Crystals of three elements: transverse speed of sound and longitudinal speed of sound

Here are 11 crystals of three elements. Their transverse speed of sound and longitudinal speed of sound were calculated with r2SCAN in VASP.

```
crystal   structure  transverse speed of sound (km/s)  longitudinal speed of sound (km/s)
GaB3N4        P-43m                               7.3                                11.9
Nb2CN          Imm2                               4.7                                 8.3
Sc2InN3      I4/mmm                               4.9                                 8.2
ZrHf3N4       Pm-3m                               3.7                                 6.5
AlIn3N4          Pm                               3.3                                 6.3
Al3GaOs2         C2                               3.4                                 5.9
SrMgSi       P4/nmm                               3.4                                 5.5
Cd2SeS       Pmn2_1                               1.8                                 3.9
Cd2TeSe       I-42d                               1.6                                 3.4
HgCdSe2       P-4m2                               1.5                                 3.2
Ga2HgTe4      I-42m                               1.6                                 2.9
```

Where the transverse speed of sound is higher, the longitudinal speed of sound is mostly higher as well. SrMgSi and AlIn3N4 go against this: SrMgSi has the higher transverse speed of sound (3.4 km/s vs 3.3 km/s), yet its longitudinal speed of sound is lower (5.5 km/s vs 6.3 km/s). Split the table: the 5 crystals that contain nitrogen average 8.2 km/s in longitudinal speed of sound, the others 4.1 km/s. GaB3N4 tops the table in longitudinal speed of sound with 11.9 km/s, while Ga2HgTe4 sits at the bottom with 2.9 km/s.